The table lists the Young's modulus, longitudinal speed of sound and minimum optical phonon frequency of 14 crystals of space group Cmm2, which we calculate with PET-OMat-S in UPET 0.3.1.

<table>
<tr><th>crystal</th><th>Young's modulus (GPa)</th><th>longitudinal speed of sound (km/s)</th><th>min. optical phonon at Γ (cm⁻¹)</th></tr>
<tr><td>Co7Ru</td><td>244.4</td><td>5.5</td><td>129</td></tr>
<tr><td>TaWMo2Si8</td><td>364.1</td><td>7.2</td><td>117</td></tr>
<tr><td>ZrFe3Mo3Si6</td><td>237.6</td><td>6.8</td><td>94</td></tr>
<tr><td>Fe7NiB4</td><td>305.9</td><td>7.2</td><td>94</td></tr>
<tr><td>ZrFe3Mo3Ge6</td><td>214.5</td><td>5.8</td><td>85</td></tr>
<tr><td>TaNbW2</td><td>193.2</td><td>4.6</td><td>82</td></tr>
<tr><td>TiTaW2</td><td>153.7</td><td>4.3</td><td>68</td></tr>
<tr><td>Si5GeSn2</td><td>101.8</td><td>5.6</td><td>63</td></tr>
<tr><td>Cu5Ir3</td><td>183.0</td><td>4.5</td><td>60</td></tr>
<tr><td>ZrFe3Mo3Sn6</td><td>169.9</td><td>4.9</td><td>54</td></tr>
<tr><td>TiTaNbMo3</td><td>132.9</td><td>5.1</td><td>51</td></tr>
<tr><td>KEuZn5Pd5</td><td>93.3</td><td>4.0</td><td>48</td></tr>
<tr><td>Mg3Zn3Cd2Se8</td><td>51.5</td><td>4.1</td><td>47</td></tr>
<tr><td>Mn3Fe5</td><td>190.2</td><td>5.6</td><td>40</td></tr>
</table>

Sorting by Young's modulus, we find that the minimum optical phonon frequency mostly rises along with it. A case that does not fit is the comparison of Mn3Fe5 (Young's modulus 190.2 GPa, minimum optical phonon frequency 40 cm⁻¹) with Si5GeSn2 (Young's modulus 101.8 GPa, minimum optical phonon frequency 63 cm⁻¹), where the higher Young's modulus is accompanied by a lower minimum optical phonon frequency. Along the series ZrFe3Mo3Si6 237.6 GPa, ZrFe3Mo3Ge6 214.5 GPa, ZrFe3Mo3Sn6 169.9 GPa, where only one element moves down its group, the Young's modulus falls at each step. TaNbW2 and Mn3Fe5 have nearly the same Young's modulus (193.2 GPa and 190.2 GPa), but clearly different values of the minimum optical phonon frequency (82 cm⁻¹ and 40 cm⁻¹).